The table lists the net spin moment per atom and mean nearest-neighbour distance of 9 crystals that contain selenium. All values were calculated with PBE+D3(BJ) in GPAW 26.7.0.

```
crystal,structure,net moment per atom (μB),mean nearest-neighbour distance (Å)
ReTeSe,P3m1,0.03,2.596
VSn3Se4S4,P-3m1,0.09,2.588
VGeSe4,P-3m1,0.16,2.526
VPSe4,P-6m2,0.16,2.517
TiSnSeS3,P3m1,0.02,2.516
V2TeSe3,P3m1,0.23,2.509
PtReSeS3,P3m1,0.03,2.429
VMoSe2S2,P3m1,0.13,2.415
VRe3Se3S5,P3m1,0.01,2.408
```

No crystal in the table has a mean nearest-neighbour distance above that of ReTeSe, which is 2.596 Å. None has a mean nearest-neighbour distance below that of VRe3Se3S5, which is 2.408 Å. Sorting these crystals by net spin moment per atom gives no clear pattern in the mean nearest-neighbour distance.